Mean nearest-neighbour distance, shear modulus, formation energy and bulk modulus of crystals of space group P31m

We calculated the mean nearest-neighbour distance, shear modulus, formation energy and bulk modulus of 13 crystals of space group P31m with PET-MAD-S 1.6, using UPET, and list them in the table.

```
crystal,mean nearest-neighbour distance (Å),shear modulus (GPa),formation energy (eV/atom),bulk modulus (GPa)
Ga5SbAs6,2.49,13.31,-0.219,54.40
Mg3Zn6Cd3Se11S,2.49,20.93,-0.976,53.43
AlGa5As6,2.46,40.13,-0.459,65.66
Al6SbAs3P2,2.44,39.88,-0.567,68.36
Al3GaIn2P6,2.39,40.91,-0.559,75.08
GaIn2Cu3Se3S3,2.37,21.52,-0.523,64.35
Ga2InCu3Se3S3,2.33,22.86,-0.521,66.56
Ga6As5N,2.24,47.09,-0.371,75.84
AlB2Sb3P6,2.21,30.61,0.043,43.20
Al6P5N,2.18,56.11,-0.783,96.16
TaNbN,2.15,97.91,-1.055,228.74
Sc2AlIn3N6,2.03,58.52,-0.943,148.85
Si2SnC,2.01,69.45,0.356,111.59
```

On the whole, the shear modulus is lower where the mean nearest-neighbour distance is larger, although the rule is not strict. Not every pair fits, however. Compared with GaIn2Cu3Se3S3, AlGa5As6 has the larger mean nearest-neighbour distance, 2.46 Å against 2.37 Å, and still its shear modulus of 40.13 GPa is higher than the 21.52 GPa of GaIn2Cu3Se3S3. The same departure appears when Al3GaIn2P6 is set against AlB2Sb3P6, since Al3GaIn2P6 has the larger mean nearest-neighbour distance of the two (2.39 Å versus 2.21 Å) while its shear modulus is higher, at 40.91 GPa as opposed to 30.61 GPa.